Below you find the maximum gap near the Fermi level and substitution energy for 8 zinc-doped crystals. The numbers are calculated values. We used PBE in VASP 6.6.1.

| crystal | crystal structure | defect | max. gap near the Fermi level (eV) | substitution energy (eV) |
|---|---|---|---|---|
| AlGa2As3 | I-4m2 | Zn-doped, cell of 30 atoms | 0.638 | 0.808 |
| MgGeO3 | R-3 | Zn-doped, cell of 40 atoms | 3.331 | 2.912 |
| Mg2Al3GaO8 | C2/m | Zn-doped, cell of 28 atoms | 3.018 | 3.077 |
| Li2TaNbO6 | R3 | Zn-doped, cell of 40 atoms | 3.143 | 3.103 |
| Y3In2N5 | R-3m | Zn-doped, cell of 30 atoms | 1.601 | 1.284 |
| Li2Al3AgO6 | C2/m | Zn-doped, cell of 36 atoms | 2.323 | 4.942 |
| GaP | zinc blende | Zn-doped, cell of 32 atoms | 1.529 | 0.838 |
| Ba2NaCu2AgO4 | P-1 | Zn-doped, cell of 30 atoms | 1.307 | 0.527 |

- In most cases a higher substitution energy goes with a larger maximum gap near the Fermi level.
- Compare Zn-doped Li2Al3AgO6 with Zn-doped MgGeO3. The substitution energy is 4.942 eV for Zn-doped Li2Al3AgO6 and 2.912 eV for Zn-doped MgGeO3. By the tendency, you would expect the opposite of what we find: the maximum gap near the Fermi level of Zn-doped Li2Al3AgO6 is smaller, 2.323 eV against 3.331 eV.
- The maximum gap near the Fermi level spans a range from 0.638 eV for Zn-doped AlGa2As3 to 3.331 eV for Zn-doped MgGeO3.
- The 5 crystals that contain oxygen have a mean maximum gap near the Fermi level of 2.624 eV. For the others the mean is 1.256 eV.

A note on the defects: they carry no charge, and their energies assume atoms are exchanged with the pure elements.